# Data on crystals that contain tantalum: shear modulus and density

Listed here are 10 crystals that contain tantalum with their shear modulus and density, all calculated with PET-OMat-S using UPET 0.3.1.

| crystal | structure | shear modulus (GPa) | density (g/cm³) |
|---|---|---|---|
| ZrTi2TaSi6Ge2 | C2 | 97 | 6.12 |
| Ta2NbMnO8 | Imm2 | 76 | 7.22 |
| TaMnSi4 | C2/m | 128 | 7.27 |
| TaSi2SnC2 | P3m1 | 41 | 7.29 |
| TaNbMo2P4 | Imm2 | 128 | 8.03 |
| TaIrO4 | Pmmm | 80 | 10.48 |
| TaCu5 | C2/m | 43 | 10.59 |
| TiTa2NbCo8 | P3m1 | 94 | 10.76 |
| TaCo2Ir | P4/mmm | 155 | 15.52 |
| Ta2W4Mo | R-3m | 106 | 17.04 |

No clear pattern links the shear modulus to the density in these data. The values of density span the interval between ZrTi2TaSi6Ge2, with 6.12 g/cm³, and Ta2W4Mo, with 17.04 g/cm³.